Notes on Young's modulus, elastic constant C11 and Debye temperature in crystals that contain oxygen

For each of 9 crystals that contain oxygen, the Young's modulus, elastic constant C11 and Debye temperature were calculated with PET-OMat-S, using UPET 0.3.1, and are entered in the table.

| crystal | Young's modulus (GPa) | C11 (GPa) | elastic Debye temperature (K) |
|---|---|---|---|
| ScAlO3 (R3c) | 246.9 | 359.37 | 760.40 |
| BaNbO3 (cubic perovskite) | 214.6 | 301.07 | 492.73 |
| AlFeBi2O6 (R-3) | 182.8 | 252.95 | 429.39 |
| Sc2TiBiO6 (R3) | 121.6 | 225.21 | 401.80 |
| Li3VO4 (I-42m) | 96.8 | 99.81 | 577.48 |
| FeRuBi2O6 (R3) | 90.0 | 186.81 | 281.13 |
| BeSO4 (I-4) | 83.6 | 86.34 | 567.16 |
| Y3VO6 (P-62m) | 76.8 | 139.13 | 343.97 |
| Na2O (Pn-3m) | 41.4 | 35.48 | 384.73 |

The highest Young's modulus in the table is that of ScAlO3 (246.9 GPa), the lowest that of Na2O (41.4 GPa). The elastic constant C11 broadly follows the Young's modulus: a higher Young's modulus usually comes with a higher elastic constant C11. Li3VO4 goes against this: its Young's modulus is higher than that of FeRuBi2O6 (96.8 GPa against 90.0 GPa), yet its elastic constant C11 of 99.81 GPa is lower than the 186.81 GPa of FeRuBi2O6.